# Table: work function and density of states near the Fermi level of films with (001) faces

This table holds work function and density of states near the Fermi level of 15 films with (001) faces, each computed with LDA using CP2K. Structures were relaxed beforehand with r2SCAN.

```
crystal         crystal structure    film  work function (eV)  DOS within 0.2 eV of the Fermi level (states/eV per atom)
Y(001)                        fcc  10.0 Å                2.91                                                       2.16
CrAl(001)                  P4/nmm  11.6 Å                3.47                                                       0.51
Ti4VN5(001)                  Immm  22.2 Å                3.49                                                       0.51
ZrTi2N3(001)                 Immm   4.6 Å                3.90                                                       0.56
LaNiSi2(001)                 Cmcm   6.1 Å                3.95                                                       0.71
In2Ni3Sb2(001)               C2/m   9.9 Å                4.09                                                       0.46
Zr2Cu(001)                 I4/mmm  16.6 Å                4.26                                                       1.30
TiAl2(001)               I4_1/amd  12.1 Å                4.39                                                       0.49
NiGe(001)                    Pnma  11.5 Å                4.42                                                       0.46
In(001)                     I-43d   3.9 Å                4.47                                                       1.06
ZrC(001)                rock salt  14.0 Å                4.48                                                       0.16
ScAs(001)               rock salt  10.8 Å                4.56                                                       0.13
TiSiGe(001)                  P2/c   6.3 Å                4.75                                                       0.50
NiSbS(001)                  P2_13   8.8 Å                4.76                                                       0.46
NiSi(001)                   P2_13  13.4 Å                4.83                                                       0.36
```

As a rule, though not without exceptions, a crystal with a higher density of states near the Fermi level has a smaller work function. Zr2Cu(001) and CrAl(001) run against this: Zr2Cu(001) has the higher density of states near the Fermi level (1.30 states/eV per atom against 0.51 states/eV per atom), yet its work function is larger, 4.26 eV against 3.47 eV. Likewise, In(001) has a higher density of states near the Fermi level than In2Ni3Sb2(001) (1.06 states/eV per atom against 0.46 states/eV per atom) while its work function (4.47 eV) is larger than that of In2Ni3Sb2(001) (4.09 eV). The density of states near the Fermi level is highest for Y(001) and lowest for ScAs(001), at 2.16 states/eV per atom and 0.13 states/eV per atom.